**Selected point defects in crystals that contain aluminium: calculated substitution energy and density of states near the Fermi level**

This table contains calculated substitution energy and density of states near the Fermi level for 7 point defects in crystals that contain aluminium. Method: PBEsol. Code: Quantum ESPRESSO.

```
crystal,crystal structure,defect,substitution energy (eV),DOS within 0.4 eV of the Fermi level (states/eV per atom)
LaAl3Au,I4mm,"In-doped, cell of 25 atoms",0.36,0.295
Al3Ru2,I4/mmm,"Pb-doped, cell of 25 atoms",2.85,0.313
Li2AlAg,F-43m,"Zn-doped, cell of 32 atoms",0.23,0.331
Al2Ni3Cu3,P-4m2,"Au-doped, cell of 32 atoms",0.50,0.381
LaAl2Ru2B,P4/mmm,"Pt-doped, cell of 24 atoms",-0.34,0.398
Sc3Ta3Al2N2,Amm2,"Ga-doped, cell of 30 atoms",-0.59,0.539
TiTaAl2,Pmmm,"Hf-doped, cell of 32 atoms",-0.14,0.660
```

- Crystals with a higher substitution energy tend to have a lower density of states near the Fermi level.
- An exception is Pb-doped Al3Ru2: its substitution energy is higher than that of In-doped LaAl3Au (2.85 eV against 0.36 eV), yet its density of states near the Fermi level is higher (0.313 states/eV per atom against 0.295 states/eV per atom).
- Extremes of density of states near the Fermi level: maximum 0.660 states/eV per atom (Hf-doped TiTaAl2), minimum 0.295 states/eV per atom (In-doped LaAl3Au).

Defects: neutral. Reference for exchanged atoms: the pure elements.